Young's modulus, mean nearest-neighbour distance and bulk modulus calculated for crystals that contain oxygen

For 17 crystals that contain oxygen, the Young's modulus, mean nearest-neighbour distance and bulk modulus were calculated with PET-OMAD-S using UPET and are given below. The mean atomic mass is derived from the composition and does not depend on the calculations.

```
crystal,structure,Young's modulus (GPa),mean nearest-neighbour distance (Å),mean atomic mass (u),bulk modulus (GPa)
WTeO6,P4/mmm,279,1.91,50.93,167
HfWO4,P2_1,279,2.03,71.05,246
CuW2O6,Fm-3m,245,2.00,58.58,236
Zr2SiGeO8,I-4,243,1.79,34.26,225
LuOF,R-3m,237,2.26,69.99,133
OsO2,rutile,228,1.94,74.08,289
Li2WSnO6,P4/m,206,2.00,41.24,144
MgCdO2,P4/mmm,182,2.26,42.18,149
In2Si2O7,C2/m,163,1.72,36.16,158
SrCa3Zn2W2O12,P1,157,2.02,44.91,147
Li3In2CoO6,C2/m,133,2.01,33.78,107
Na2Co4CuAgO8,P-1,124,1.97,36.32,131
TaVIn2O8,Amm2,98,1.83,49.13,75
SiO2,P3_121,86,1.62,20.03,33
ZrO2,Pnma,66,1.99,41.07,116
Ba2CuClO2,R-3m,37,2.29,67.61,44
Cs2HgO2,I4/mmm,26,2.31,99.68,24
```

With nearly equal bulk modulus, 133 GPa for LuOF and 131 GPa for Na2Co4CuAgO8, the two crystals still differ clearly in Young's modulus, 237 GPa compared with 124 GPa. Crystals with a higher bulk modulus mostly have a higher Young's modulus as well. The tendency fails for OsO2 and WTeO6. Although OsO2 has the higher bulk modulus, 289 GPa against 167 GPa, its Young's modulus of 228 GPa is lower than the 279 GPa of WTeO6. The 5 crystals that contain tungsten have a mean Young's modulus of 233 GPa. For the others, the mean is 135 GPa.

Some of these crystals exist only on paper, and calculations of this kind do not show which of them can be made.